The table we put together listed the mean nearest-neighbour distance, band gap and density of 8 crystals of four elements, all calculated with PBE in VASP 6.6.1.

| crystal | mean nearest-neighbour distance (Å) | band gap (eV) | density (g/cm³) |
|---|---|---|---|
| Li2Be2SiS (P4mm) | 2.376 | 0.57 | 1.869 |
| Al6SbAsP4 (Cm) | 2.413 | 0.68 | 2.942 |
| LiAlSi2N4 (I-4) | 1.807 | 3.30 | 3.090 |
| Al2Ga4As3P3 (P-4m2) | 2.418 | 1.18 | 4.053 |
| CaZrPN (R3m) | 2.466 | 0.00 | 4.314 |
| HfTiV2O8 (Immm) | 1.961 | 0.00 | 5.800 |
| TiVCo2Si2 (Pmn2_1) | 2.359 | 0.00 | 6.032 |
| Mn2Ni4HgGe (R-3m) | 2.471 | 0.00 | 9.769 |

Averaged over the 3 crystals that contain aluminium, the band gap came to 1.72 eV, and over the rest to 0.11 eV. We saw density run against band gap in the main, so that a larger band gap usually went with a lower density. One exception was LiAlSi2N4 against Li2Be2SiS. LiAlSi2N4 had the larger band gap (3.30 eV against 0.57 eV), yet its density was higher, 3.090 g/cm³ against 1.869 g/cm³.

Band gaps calculated with PBE are usually smaller than measured ones.